# Computed change in volume per atom, distance to the site's neighbours and maximum gap near the Fermi level across point defects in crystals that contain tin

For 9 point defects in crystals that contain tin, the change in volume per atom, distance to the site's neighbours and maximum gap near the Fermi level were calculated with GFN1-xTB, using tblite 0.8.0, and the results are collected in the table.

| crystal | crystal structure | defect | change in volume (%) | mean distance to neighbours (Å) | max. gap near the Fermi level (eV) |
|---|---|---|---|---|---|
| Si7SnC8 | F-43m | 12.5% As | 8.169 | 2.3008 | 0.5 |
| Si5SnN8 | Pm | 12.5% O | 3.679 | 1.6829 | 1.8 |
| Si4SnC5 | I-4m2 | As-doped, cell of 50 atoms | 2.253 | 2.2729 | 1.8 |
| Si7Ge8Sn | Cm | Sb-doped, cell of 32 atoms | 1.022 | 2.6642 | 0.3 |
| Si6SnC7 | R3m | 4.76% B | 0.994 | 2.0133 | 1.3 |
| Si11Sn | Cm | As-doped, cell of 36 atoms | -0.519 | 2.5663 | 0.5 |
| Si3SnC4 | R3m | Ge-doped, cell of 32 atoms | -0.522 | 1.9616 | 1.7 |
| Si4Ge5Sn | Imm2 | As-doped, cell of 30 atoms | -0.951 | 2.4877 | 0.3 |
| Si5SnC6 | Pm | P-doped, cell of 24 atoms | -1.385 | 1.8738 | 1.6 |

Si7SnC8 with 12.5% As and As-doped Si4SnC5 have nearly the same distance to the site's neighbours, 2.3008 Å and 2.2729 Å, but clearly different maximum gap near the Fermi level: 0.5 eV against 1.8 eV. As a rule, where the distance to the site's neighbours is larger, the maximum gap near the Fermi level is smaller.

The distance to the site's neighbours of As-doped Si4SnC5 is larger than that of P-doped Si5SnC6, 2.2729 Å compared with 1.8738 Å, and still its maximum gap near the Fermi level is larger: 1.8 eV for As-doped Si4SnC5, 1.6 eV for P-doped Si5SnC6. The 5 crystals that contain carbon have a mean maximum gap near the Fermi level of 1.4 eV, the others one of 0.7 eV.